Each row of the table is one of 10 point defects in crystals that contain carbon. The columns hold substitution energy and change in volume per atom, and these were computed in the unnamed plane-wave code with r2SCAN.

```
crystal   crystal structure                                                                defect  substitution energy (eV)  change in volume (%)
HfTi2CN2               Imm2                                            Pb-doped, cell of 30 atoms                      8.33                 4.092
TaNb2C3                Immm     Pb-doped, +2% biaxial strain in the (001) plane, cell of 30 atoms                      7.58                 1.213
Cs2PdC2               P-3m1                                            Ga-doped, cell of 30 atoms                      2.79                 4.289
Ti7WC4                  R3m                                            Cl-doped, cell of 24 atoms                      2.06                 2.293
NbSi5C6                P3m1                                             P-doped, cell of 48 atoms                      1.75                 2.448
HfSiC2               P6_3mc  Ga-doped, +0.8% biaxial strain in the (0001) plane, cell of 32 atoms                      1.69                 0.464
TaW2C                  R-3m                                            In-doped, cell of 28 atoms                      0.38                 0.100
Sc2C              CdI2 type                                            Ta-doped, cell of 27 atoms                      0.30                −1.966
W2C                   P-31m                                            Cr-doped, cell of 27 atoms                      0.22                −1.052
GaMo2C             P6_3/mmc                                            Si-doped, cell of 32 atoms                      0.04                −0.416
```

The substitution energy and the change in volume per atom tend to move together. A crystal with a higher substitution energy usually has a larger change in volume per atom as well. Pb-doped TaNb2C3 and P-doped NbSi5C6 go against this tendency. Pb-doped TaNb2C3 has the higher substitution energy of the two (7.58 eV and 1.75 eV), but its change in volume per atom of 1.213 % is smaller than that of P-doped NbSi5C6, which is 2.448 %. Of all the crystals here, Pb-doped HfTi2CN2 has the highest substitution energy, with 8.33 eV. The lowest substitution energy is found for Si-doped GaMo2C, with 0.04 eV.

Two points apply to the defects. They are neutral, and their energies are for exchange of atoms with the pure elements.